Calculated with PBEsol in Quantum ESPRESSO: maximum atomic spin moment and substitution energy for 7 phosphorus-doped crystals that contain oxygen.

| crystal | crystal structure | defect | max. spin moment of an atom (μB) | substitution energy (eV) |
|---|---|---|---|---|
| RbLaTiO4 | I4mm | P-doped, cell of 35 atoms | 0.478 | 6.23 |
| SnO2 | P4_2/mnm | P-doped, cell of 24 atoms | 0.381 | 6.13 |
| GeO2 | P4_2/mnm | P-doped, cell of 24 atoms | 0.357 | 6.90 |
| BaSrTi2O6 | I4mm | P-doped, cell of 40 atoms | 0.325 | 7.62 |
| Sr2ZrTiO6 | I4/m | P-doped, cell of 40 atoms | 0.323 | 7.55 |
| TiSi3O8 | Immm | P-doped, cell of 36 atoms | 0.319 | 8.83 |
| Al2O3 | R3m | P-doped, cell of 35 atoms | 0.286 | 8.52 |

Substitution energy is highest for P-doped TiSi3O8 (8.83 eV) and lowest for P-doped SnO2 (6.13 eV). Crystals with a higher substitution energy mostly have a smaller maximum atomic spin moment, with some exceptions. P-doped RbLaTiO4 and P-doped SnO2 go against this: P-doped RbLaTiO4 has the higher substitution energy (6.23 eV against 6.13 eV) but the larger maximum atomic spin moment (0.478 μB against 0.381 μB). For P-doped RbLaTiO4 and P-doped SnO2, substitution energy nearly matches (6.23 eV vs 6.13 eV), but maximum atomic spin moment does not (0.478 μB vs 0.381 μB). The defect energies are for neutral defects, with atoms exchanged with the pure elements.